Calculated surface energy and mean nearest-neighbour distance for films that contain aluminium

The table lists surface energy and mean nearest-neighbour distance for 14 films that contain aluminium, all calculated at the SevenNet-l3i5 level with SevenNet.

```
crystal,crystal structure,film,surface energy (J/m²),mean nearest-neighbour distance (Å)
AlInSbN(11-20),P3m1,3.9 Å,0.19,2.085
NbAlRu2(110),Heusler,8.6 Å,2.25,2.609
Al2Tl2CoAu(11-20),R-3m,6.3 Å,0.77,2.528
Al3CoCu(11-20),P3m1,8.1 Å,1.43,2.414
TiAl3(100),I4/mmm,3.8 Å,1.50,2.716
Al2Ni9Ge(0001),P-3m1,6.1 Å,1.94,2.486
AlInCu2O4(10-10),P-3m1,10.8 Å,0.39,1.897
Mn3Al(110),Fm-3m,8.1 Å,1.62,2.377
ZrAl3(100),I4/mmm,6.0 Å,1.52,2.830
AlRh3(0001),P6_3/mmc,4.3 Å,1.74,2.622
Al2CoRu(110),P4/mmm,6.2 Å,2.06,2.454
Al3SbAs2(100),Imm2,4.1 Å,0.50,2.493
AlN(110),rock salt,7.2 Å,3.14,1.969
YAlO3(11-20),R-3c,10.6 Å,1.21,1.952
```

Of all entries, ZrAl3(100) has the largest mean nearest-neighbour distance (2.830 Å) and AlInCu2O4(10-10) the smallest (1.897 Å). For these entries, surface energy and mean nearest-neighbour distance appear unrelated.